I calculated the Young's modulus, elastic constant C13, elastic constant C11 and elastic constant C12 for 10 crystals of space group R3m with PET-OMat-S+D3(BJ), using UPET, and put the results in the table below.

```
crystal   Young's modulus (GPa)  C13 (GPa)  C11 (GPa)  C12 (GPa)
Y2ScAlN4                 281.04         87      331.5        126
CdSiN2                   162.72         89      219.6         85
Ga4In3P7                  96.44         40      127.1         46
HgCdSe2                   37.46         34       71.4         39
Zn2TeSe                   59.41         32       90.4         37
Hg2TeSe                   36.12         30       66.8         34
GaInBiAs                  58.06         22       82.8         34
Cd2TeSe                   32.28         31       63.5         34
InTe                      33.20         13       50.8         18
HgPbTe2                   19.37         13       35.3         15
```

- The highest elastic constant C12 here belongs to Y2ScAlN4, at 126 GPa. The lowest elastic constant C12 belongs to HgPbTe2, at 15 GPa.
- Crystals with a higher elastic constant C13 mostly have a higher elastic constant C12 as well, though not in every case.
- It doesn't hold for CdSiN2 and Y2ScAlN4. With 89 GPa against 87 GPa, CdSiN2 has the higher elastic constant C13 of the two, yet its elastic constant C12 (85 GPa) is lower than that of Y2ScAlN4 (126 GPa).